The table lists the elastic constant C11, maximum zone-centre phonon frequency without LO shift and transverse speed of sound of 7 crystals that contain gallium, all calculated with PET-OMat-S in UPET.

```
crystal,C11 (GPa),"max. phonon at Γ, no LO shift (cm⁻¹)",transverse speed of sound (km/s)
Ga2InSbAs2 (P3m1),76,233.4,2.201
BaZn3Ga (I4mm),80,158.0,1.761
Al4GaSb2As3 (R3m),102,356.6,2.807
AlGa2AsP2 (P3m1),139,423.3,3.419
AlGaNiPd (P4mm),177,299.7,2.366
SrGaNO2 (P4/mmm),183,678.8,2.659
Al5GaN6 (P-6m2),343,719.0,5.273
```

As the maximum zone-centre phonon frequency without LO shift goes up, the transverse speed of sound mostly goes up with it. SrGaNO2 breaks this: its maximum zone-centre phonon frequency without LO shift is higher than that of Al4GaSb2As3, 678.8 cm⁻¹ against 356.6 cm⁻¹, yet its transverse speed of sound is lower, 2.659 km/s against 2.807 km/s. Looking at transverse speed of sound, the range runs from 1.761 km/s for BaZn3Ga up to 5.273 km/s for Al5GaN6.